Gap between filled and empty levels and maximum atomic spin moment of point defects in crystals that contain silicon from calculation

For 7 point defects in crystals that contain silicon, we calculated the gap between filled and empty levels and maximum atomic spin moment with r2SCAN+D3(BJ), using the unnamed code. The results are given below. The crystal structures had been relaxed with PBEsol before these calculations.

```
crystal     crystal structure                                      defect  gap between filled and empty levels (eV)  max. spin moment of an atom (μB)
Mg2HfSiO6                  R3                  Ga-doped, cell of 40 atoms                                       0.0                             0.095
SiGeSn2O8                  P2                  In-doped, cell of 48 atoms                                       0.0                             0.105
SiGeO4                 C222_1                  Sb-doped, cell of 24 atoms                                       1.0                             0.229
ThHfSi2O8               I-4m2                   P-doped, cell of 36 atoms                                       1.2                             0.280
Si2N2O                 Cmc2_1                Si vacancy, cell of 29 atoms                                       0.6                             0.613
SiGe3Sn2N8                 Cm  Sn vacancy (4-fold site), cell of 27 atoms                                       0.1                             0.635
Y2SiGeO7                   Cm                Si vacancy, cell of 54 atoms                                       1.5                             1.091
```

The gap between filled and empty levels mostly increases together with the maximum atomic spin moment. The trend does not hold for the Sn vacancy in SiGe3Sn2N8 and Sb-doped SiGeO4. Although the maximum atomic spin moment of the Sn vacancy in SiGe3Sn2N8 is larger (0.635 μB compared with 0.229 μB), its gap between filled and empty levels is smaller, at 0.1 eV against 1.0 eV.